Band gap, lattice parameter a and effective hole mass across crystals of space group Ama2 that contain sulfur

For 6 crystals of space group Ama2 that contain sulfur, PBEsol calculations in GPAW yield the band gap, lattice parameter a and effective hole mass shown in the table.

| crystal | band gap (eV) | a (Å) | hole mass (mₑ) |
|---|---|---|---|
| TaTlCu2S4 | 1.61 | 7.2860 | 1.05 |
| Ga2CdS4 | 0.92 | 7.6884 | 0.49 |
| ZnIn2S4 | 1.25 | 7.6961 | 0.53 |
| Ga2HgS4 | 0.58 | 7.7186 | 0.39 |
| In2CdS4 | 0.95 | 7.9558 | 0.44 |
| GaInCdS4 | 1.18 | 8.0582 | 0.47 |

In general, where the lattice parameter a is larger, the effective hole mass is smaller. One exception is GaInCdS4 compared with Ga2HgS4. Its lattice parameter a is larger (8.0582 Å against 7.7186 Å), while its effective hole mass is larger (0.47 mₑ against 0.39 mₑ).

Measured band gaps are usually larger than those that PBEsol gives.